### Crystals that contain arsenic: band gaps

Below are 13 crystals that contain arsenic. The band gaps shown for them are PBEsol results from Quantum ESPRESSO. The structures were relaxed beforehand. That was done with PBE. Keep in mind that the mean atomic mass is not computed. It is fixed by the formula.

| crystal | structure | band gap (eV) | mean atomic mass (u) |
|---|---|---|---|
| ZrHfAlAsTe2 | Pmm2 | 0.00 | 104.47 |
| LaPd2As2 | I4/mmm | 0.00 | 100.32 |
| SrPd2SbAs | I4mm | 0.00 | 99.43 |
| In3As2P | P3m1 | 0.00 | 87.55 |
| Ga4SbAs5 | Cm | 0.00 | 77.53 |
| AlGaSbAs | R3m | 0.20 | 73.35 |
| AlGa5As6 | P3m1 | 0.26 | 68.76 |
| Ga4As3P | R3m | 0.35 | 66.83 |
| CaMgAsI | Pmm2 | 0.98 | 66.55 |
| Al4Ga2Sb3As2P | Pm | 0.37 | 66.12 |
| Al6GaAs6P | Imm2 | 1.29 | 50.87 |
| TaNb2AsO10 | Pm | 1.29 | 42.98 |
| Zn2As2O7 | C2/m | 1.70 | 35.69 |

The band gap and the mean atomic mass tend to go opposite ways. A larger band gap usually comes with a lower mean atomic mass. There can be exceptions. Not every pair follows this. For CaMgAsI, the band gap is 0.98 eV, above the 0.37 eV of Al4Ga2Sb3As2P. But the mean atomic mass of CaMgAsI is 66.55 u, which is higher than the 66.12 u of Al4Ga2Sb3As2P.

Keep in mind that PBEsol tends to give band gaps below the measured values.